The table lists the mean nearest-neighbour distance and density of 19 crystals that contain barium, calculated with HSE06 in VASP. These calculations do not establish whether all of the crystals can be made. Some of them exist only on paper.

<table>
<tr><th>crystal</th><th>structure</th><th>mean nearest-neighbour distance (Å)</th><th>density (g/cm³)</th></tr>
<tr><td>Ba6GeO8</td><td>Fm-3m</td><td>2.3562</td><td>5.674</td></tr>
<tr><td>BaTiO3</td><td>R3m</td><td>2.0429</td><td>5.995</td></tr>
<tr><td>Ba3SrNi4O8</td><td>Imm2</td><td>2.0675</td><td>5.837</td></tr>
<tr><td>Ba2TaAlO6</td><td>Fm-3m</td><td>2.1450</td><td>7.633</td></tr>
<tr><td>BaCaScTaO6</td><td>F-43m</td><td>2.1678</td><td>6.183</td></tr>
<tr><td>Ba2HfTiO6</td><td>P4mm</td><td>2.1332</td><td>7.279</td></tr>
<tr><td>BaSbO3</td><td>R-3</td><td>2.1916</td><td>6.733</td></tr>
<tr><td>BaTaNO2</td><td>P4mm</td><td>2.1174</td><td>8.531</td></tr>
<tr><td>BaSrBi2O6</td><td>Cm</td><td>2.2224</td><td>7.673</td></tr>
<tr><td>BaLiCuO2</td><td>Imma</td><td>1.9842</td><td>4.898</td></tr>
<tr><td>BaTiS3</td><td>P4mm</td><td>2.5193</td><td>4.184</td></tr>
<tr><td>Ba2ZrHfO6</td><td>Fm-3m</td><td>2.2545</td><td>7.306</td></tr>
<tr><td>BaCaSnO4</td><td>Cmc2_1</td><td>2.1609</td><td>5.663</td></tr>
<tr><td>Ba2TaBiO6</td><td>C2/m</td><td>2.1670</td><td>8.055</td></tr>
<tr><td>BaSnO3</td><td>R-3</td><td>2.1699</td><td>6.260</td></tr>
<tr><td>Ba2TiNbO6</td><td>Fm-3m</td><td>2.1795</td><td>6.489</td></tr>
<tr><td>Ba2ZrGeO6</td><td>Fm-3m</td><td>2.1332</td><td>6.768</td></tr>
<tr><td>Ba2ZrTiO6</td><td>Cmcm</td><td>2.1723</td><td>6.212</td></tr>
<tr><td>Ba2ZrTiO6</td><td>P4mm</td><td>2.1349</td><td>6.116</td></tr>
</table>

The density ranges from 4.184 g/cm³ for BaTiS3 to 8.531 g/cm³ for BaTaNO2. Sorting by the density does not bring the mean nearest-neighbour distance into any recognizable order. Averaged over the 4 crystals that contain tantalum, the density is 7.601 g/cm³, against 6.206 g/cm³ for the rest.